Computed formation energy and volume per atom for a set of crystals that contain selenium

This table shows the formation energy and volume per atom of 10 crystals that contain selenium. None of the values is measured: all were calculated in GPAW with PBEsol.

```
crystal            formation energy (eV/atom)  volume per atom (Å³)
TiSnSeO2 (Pmm2)                       -1.6324                  17.2
AlSbSe2O2 (Cmmm)                      -0.9631                  16.9
ZnAlGaSe4 (I-4)                       -0.7051                  23.6
ZrSn3Se2S6 (Cm)                       -0.6503                  23.9
Mg2CdWSe6 (Imm2)                      -0.4073                  29.8
GaIn3Se4 (I422)                       -0.3805                  25.2
ZnHg2Se3 (I-4m2)                      -0.3611                  26.6
InAgSe2 (R3m)                         -0.3047                  27.4
ZnCu2GeTeSe3 (P1)                     -0.2854                  22.7
Pb3Te2Se (P3m1)                       -0.1931                  40.7
```

Among the crystals in the table, Pb3Te2Se has the largest volume per atom (40.7 Å³), and AlSbSe2O2 has the smallest volume per atom (16.9 Å³). If we compare the volume per atom with the formation energy, we see a general tendency for a larger volume per atom to come with a higher formation energy. We should not read too much into this tendency. For Mg2CdWSe6 the volume per atom is 29.8 Å³ and for ZnCu2GeTeSe3 it is 22.7 Å³, so Mg2CdWSe6 has the larger volume per atom. Its formation energy, however, is lower, at -0.4073 eV/atom against -0.2854 eV/atom. The volume per atom is almost the same for TiSnSeO2 and AlSbSe2O2, at 17.2 Å³ and 16.9 Å³. Their formation energies, -1.6324 eV/atom and -0.9631 eV/atom, differ clearly.